## Density of states near the Fermi level and formation energy of crystals of space group P3m1

For 7 crystals of space group P3m1, the table gives the density of states near the Fermi level and formation energy as calculated with r2SCAN+D4. The calculations were run in the unnamed code.

```
crystal     DOS within 0.2 eV of the Fermi level (states/eV per atom)  formation energy (eV/atom)
GaIn2Sb3                                                        0.022                      -0.197
Al2GaBiAs2                                                      0.032                      -0.276
Ga2PN                                                           0.061                      -0.320
AlSb2AsP2                                                       0.089                      -0.041
Ga2Ag2Se3S                                                      0.223                      -0.121
Ga2Au2Se3S                                                      0.286                      -0.171
GaCuO2                                                          0.372                      -1.188
```

Comparing the density of states near the Fermi level with the formation energy, there is no clear relation between them for this set of crystals. Of all the crystals here, AlSb2AsP2 has the highest formation energy (-0.041 eV/atom), while GaCuO2 has the lowest (-1.188 eV/atom).